Computed maximum zone-centre phonon frequency without LO shift and elastic constant C12 for crystals of space group P-3m1 that contain nitrogen

All entries are calculated values: the maximum zone-centre phonon frequency without LO shift and elastic constant C12 of 16 crystals of space group P-3m1 that contain nitrogen, computed with PET-MAD-S 1.6 using UPET.

| crystal | max. phonon at Γ, no LO shift (cm⁻¹) | C12 (GPa) |
|---|---|---|
| Ca2NF | 529.83 | 48 |
| NbMo2N3 | 487.43 | 236 |
| Zr4Al2CN | 586.07 | 57 |
| HfTiN2 | 559.48 | 132 |
| ScInN2 | 632.10 | 109 |
| Zr3Mo3C2N4 | 641.96 | 136 |
| HfW2MoN4 | 575.37 | 201 |
| HfMo3N4 | 546.39 | 184 |
| TiMoN2 | 553.10 | 140 |
| ZrMoN2 | 514.37 | 130 |
| Nb4CN3 | 704.71 | 192 |
| CaBe2N2 | 847.68 | 55 |
| Hf2VN3 | 580.58 | 154 |
| Hf2MoN3 | 584.64 | 197 |
| Nb4Si2CN | 562.35 | 142 |
| NbRuN2 | 639.88 | 477 |

NbRuN2 and Ca2NF mark the two ends of the elastic constant C12 range, at 477 GPa and 48 GPa respectively. No clear relation between maximum zone-centre phonon frequency without LO shift and elastic constant C12 is apparent in this table.